Crystals of space group Pmm2: computed density and formation energy

The table summarizes the density and formation energy computed for 11 crystals of space group Pmm2, using the LDA method as implemented in GPAW 26.7.0. Calculated with LDA, volumes typically fall a little below the measured ones, so the densities are slightly too high.

```
crystal	density (g/cm³)	formation energy (eV/atom)
Si4Ge3Sn	4.213	0.053
SiGe7	5.084	0.013
WMoSiC	10.667	-0.027
In6As4PN	5.877	-0.136
In4SbAs2P	5.670	-0.169
AlGaIn2As4	5.274	-0.286
TiNbW2Si4	8.841	-0.301
Al4SbAs3	3.969	-0.371
PbSnS2	6.732	-0.565
ZrTiI2N2	5.481	-1.665
ZrTiN2Cl2	3.846	-1.954
```

With 0.053 eV/atom, the formation energy of Si4Ge3Sn is the highest in the set. The lowest formation energy, −1.954 eV/atom, is calculated for ZrTiN2Cl2. The densities are not ordered in any evident manner by the formation energies. The 3 crystals that contain titanium show a mean formation energy of −1.307 eV/atom, compared with −0.186 eV/atom for the remaining ones.